Below are 17 crystals of four elements with their Debye temperature, shear modulus and effective electron mass. The values come from calculations with PBEsol, run in VASP 6.6.1. These calculations do not show whether all of these crystals can be made. Some exist only on paper.

| crystal | structure | elastic Debye temperature (K) | shear modulus (GPa) | electron mass (mₑ) |
|---|---|---|---|---|
| Cs2AgAsBr6 | Fm-3m | 167 | 12 | 0.25 |
| Cd4TeSeS2 | Pmm2 | 188 | 16 | 0.07 |
| K4Mg4SbP3 | I4mm | 306 | 19 | 0.19 |
| Ca2AuBrO2 | R-3m | 252 | 23 | 0.54 |
| MgCdSnS3 | P3m1 | 322 | 33 | 0.27 |
| Al3GaAs2P2 | Pm | 421 | 44 | 0.20 |
| La2CdSiO6 | R-3 | 366 | 44 | 0.64 |
| InBSbP | R3m | 349 | 46 | 0.32 |
| Ca2TiSnO6 | R3 | 519 | 59 | 1.02 |
| AlGaCu2O4 | R-3m | 537 | 71 | 0.54 |
| Al2GaIn3N6 | P3m1 | 493 | 71 | 0.10 |
| Zn2InPN4 | I-4 | 551 | 84 | 0.24 |
| BaSrHf2O6 | Cmmm | 490 | 103 | 0.47 |
| Ba2ZrHfO6 | Fm-3m | 510 | 104 | 0.47 |
| Si2SnPbO8 | Cmmm | 605 | 107 | 0.21 |
| YAl2InN4 | P2/m | 678 | 124 | 0.31 |
| Lu2ScInN4 | I-4m2 | 527 | 130 | 0.24 |

The effective electron mass varies without a clear pattern as the Debye temperature changes. The Debye temperature of Ca2TiSnO6 is 519 K, that of Ba2ZrHfO6 is 510 K. These are almost equal. The effective electron mass, however, is 1.02 mₑ for Ca2TiSnO6 and 0.47 mₑ for Ba2ZrHfO6. Split the table into the 7 crystals that contain oxygen and the rest. The mean effective electron mass is 0.56 mₑ for the first group and 0.22 mₑ for the second. The effective electron mass is largest for Ca2TiSnO6 (1.02 mₑ) and smallest for Cd4TeSeS2 (0.07 mₑ).